**Computed mean nearest-neighbour distance and formation energy for a set of crystals of space group P3m1**

The table lists the mean nearest-neighbour distance and formation energy of 12 crystals of space group P3m1, calculated with PBEsol+D3 in SIESTA 5.4.2.

| crystal | mean nearest-neighbour distance (Å) | formation energy (eV/atom) |
|---|---|---|
| CdPbI4 | 3.090 | −1.0289 |
| ZnPbI4 | 3.024 | −0.9485 |
| GaIn3Te4 | 2.739 | −0.2918 |
| Sn4Te3SeS4 | 2.729 | −0.3260 |
| In2SbAs | 2.687 | −0.1151 |
| MgCdSe2 | 2.567 | −0.8564 |
| Cd2PCl | 2.520 | −0.3310 |
| Ga2SbAs | 2.513 | −0.1794 |
| Mg2SeS | 2.487 | −1.3750 |
| In6SbAs3N2 | 2.420 | 0.0346 |
| MgZn3Se2S2 | 2.367 | −0.8977 |
| Al6SbAs3N2 | 2.196 | −0.3905 |

The largest mean nearest-neighbour distance in the table belongs to CdPbI4 (3.090 Å), the smallest to Al6SbAs3N2 (2.196 Å). Sorting by formation energy gives no recognisable order in mean nearest-neighbour distance.